## Calculated values of maximum atomic spin moment, density and mean nearest-neighbour distance for crystals that contain platinum

This table collects our PBE results for the maximum atomic spin moment, density and mean nearest-neighbour distance of 11 crystals that contain platinum. We run all calculations in VASP.

| crystal | structure | max. spin moment of an atom (μB) | density (g/cm³) | mean nearest-neighbour distance (Å) |
|---|---|---|---|---|
| MnPt3O8 | C2/m | 2.69 | 9.95 | 1.96 |
| Sr2FePtO6 | P4/mmm | 3.13 | 6.99 | 2.11 |
| Co2Ni2PtSi3 | Pm | 0.82 | 8.59 | 2.32 |
| CoNi2Pt | Pmmm | 1.85 | 12.59 | 2.50 |
| MnFeNi4Pt2 | Pmm2 | 3.56 | 12.11 | 2.54 |
| FeNi4Pd2Pt | P4mm | 3.01 | 11.29 | 2.54 |
| Fe2CoNi2Pt3 | R3m | 2.85 | 13.67 | 2.55 |
| Fe3Pt3SbAs2 | P-62m | 2.67 | 12.03 | 2.59 |
| MnGaCuPt | F-43m | 3.62 | 11.19 | 2.64 |
| Mn6NiPt5 | Pmmm | 3.85 | 12.83 | 2.66 |
| Fe2NiCuPt4 | P4/mmm | 3.19 | 15.15 | 2.67 |

The density ranges from 6.99 g/cm³ for Sr2FePtO6 to 15.15 g/cm³ for Fe2NiCuPt4. Crystals with a higher density mostly have a larger mean nearest-neighbour distance as well. The tendency does not hold for CoNi2Pt and MnGaCuPt. Although CoNi2Pt has the higher density of the two, 12.59 g/cm³ against 11.19 g/cm³, its mean nearest-neighbour distance of 2.50 Å is smaller than the 2.64 Å of MnGaCuPt. The 7 crystals that contain nickel have a mean density of 12.32 g/cm³, the others one of 10.04 g/cm³.